**Computed minimum direct gap and mean nearest-neighbour distance across sheets that contain gallium**

For 9 sheets that contain gallium, the minimum direct gap and mean nearest-neighbour distance were calculated with PBE, using SIESTA 5.4.2, and the results are collected in the table.

| crystal | minimum direct gap (eV) | mean nearest-neighbour distance (Å) |
|---|---|---|
| GaS | 2.49 | 2.3768 |
| Ga2SeS | 2.01 | 2.4500 |
| GaSBr | 1.60 | 2.4852 |
| GaIn3S4 | 1.85 | 2.4949 |
| GaSe | 1.84 | 2.4994 |
| GaInSeS | 1.37 | 2.5510 |
| Ga2TeSe | 1.33 | 2.5545 |
| GaTlSeS | 0.45 | 2.5838 |
| GaIn3Te4 | 1.35 | 2.7772 |

In the mean nearest-neighbour distance column, the top value is found for GaIn3Te4 and the bottom value for GaS, 2.7772 Å and 2.3768 Å respectively. In most pairs of crystals, the one with the larger mean nearest-neighbour distance has the smaller minimum direct gap. The tendency does not hold for GaIn3S4 compared with GaSBr. With 2.4949 Å its mean nearest-neighbour distance is larger than the 2.4852 Å of GaSBr, while its minimum direct gap of 1.85 eV is larger than 1.60 eV.